This table reports calculated gap between filled and empty levels and maximum atomic spin moment for 6 point defects in crystals that contain bromine. The calculations were made with PBE in CP2K 2026.2.

<table>
<tr><th>crystal</th><th>crystal structure</th><th>defect</th><th>gap between filled and empty levels (eV)</th><th>max. spin moment of an atom (μB)</th></tr>
<tr><td>Li2BrCl</td><td>P4/mmm</td><td>Mg-doped, cell of 32 atoms</td><td>0.0</td><td>0.936</td></tr>
<tr><td>MoBr2O2</td><td>–</td><td>25% Cl, sheet</td><td>0.1</td><td>0.622</td></tr>
<tr><td>PbBr2</td><td>–</td><td>6.25% Sb, sheet</td><td>0.2</td><td>0.530</td></tr>
<tr><td>AuBr</td><td>Fddd</td><td>6.25% S, +2% biaxial strain in the (110) plane</td><td>0.3</td><td>0.675</td></tr>
<tr><td>LaBi2BrO4</td><td>P4/mmm</td><td>12.5% Sn</td><td>0.6</td><td>0.537</td></tr>
<tr><td>LiBr</td><td>rock salt</td><td>Br vacancy, cell of 53 atoms</td><td>0.6</td><td>0.212</td></tr>
</table>

Crystals with a larger gap between filled and empty levels mostly have a smaller maximum atomic spin moment. Compared with MoBr2O2 with 25% Cl, AuBr with 6.25% S has a larger gap between filled and empty levels, 0.3 eV against 0.1 eV. Its maximum atomic spin moment, however, is larger: 0.675 μB for AuBr with 6.25% S and 0.622 μB for MoBr2O2 with 25% Cl.